## Maximum atomic spin moment and density of states near the Fermi level, films that contain iron

6 films that contain iron with their maximum atomic spin moment and density of states near the Fermi level, calculated with AM05 in SIESTA 5.4.2.

```
crystal,crystal structure,film,max. spin moment of an atom (μB),DOS within 0.2 eV of the Fermi level (states/eV per atom)
Fe4Ni3Ru2(10-10),–,"10 Å, Ru at the surface",2.560,1.36
Mn2Fe4Ni3(10-10),–,"10 Å, Mn at the surface",3.816,1.20
Fe2Ni(10-10),–,"10 Å, Fe at the surface",2.868,1.11
FeNi(110),P4/mmm,3.5 Å,2.873,1.04
VFe(110),CsCl type,8.0 Å,0.352,1.03
FeNi2SiGe2(110),–,"8 Å, Fe at the surface",2.874,0.63
```

Between density of states near the Fermi level and maximum atomic spin moment there is no clear trend in these data. Density of states near the Fermi level ranges from 0.63 states/eV per atom for FeNi2SiGe2(110) to 1.36 states/eV per atom for Fe4Ni3Ru2(10-10).